## A table of crystals that contain indium with their minimum direct gaps

The table lists 13 crystals that contain indium with their minimum direct gaps, calculated with mBJ in VASP. A relaxation with r2SCAN preceded these calculations and fixed the structures. Only the mean atomic mass is taken from the formula. The other values are calculated.

| crystal | structure | minimum direct gap (eV) | mean atomic mass (u) |
|---|---|---|---|
| Al5InN6 | Cm | 3.61 | 27.81 |
| Sc3Al2InN6 | Pmm2 | 1.96 | 32.31 |
| InAlN2 | Pna2_1 | 2.65 | 42.45 |
| GaInO3 | R-3 | 3.87 | 46.51 |
| TaNbIn2O8 | P2 | 4.59 | 52.62 |
| MgHfIn2O6 | P-3m1 | 2.98 | 52.84 |
| Ba2TaInO6 | Fm-3m | 5.43 | 66.64 |
| AlGa3In2As6 | Cm | 1.16 | 76.28 |
| InAg7O4 | R-3m | 1.05 | 77.83 |
| GaIn2As3 | Imm2 | 0.73 | 87.35 |
| AlGa2InSb4 | R3m | 0.57 | 96.04 |
| AlGa2In3Sb6 | C222 | 0.60 | 103.45 |
| AlIn2Sb3 | Imm2 | 0.82 | 103.65 |

The minimum direct gap ranges from 0.57 eV for AlGa2InSb4 to 5.43 eV for Ba2TaInO6. Crystals with a higher mean atomic mass mostly have a smaller minimum direct gap. For Ba2TaInO6 and Sc3Al2InN6, the mean atomic mass is 66.64 u and 32.31 u, and the minimum direct gap is 5.43 eV and 1.96 eV. Here the crystal with the higher mean atomic mass has the larger minimum direct gap, against the tendency. The 3 crystals that contain antimony have a mean minimum direct gap of 0.66 eV, the others one of 2.80 eV.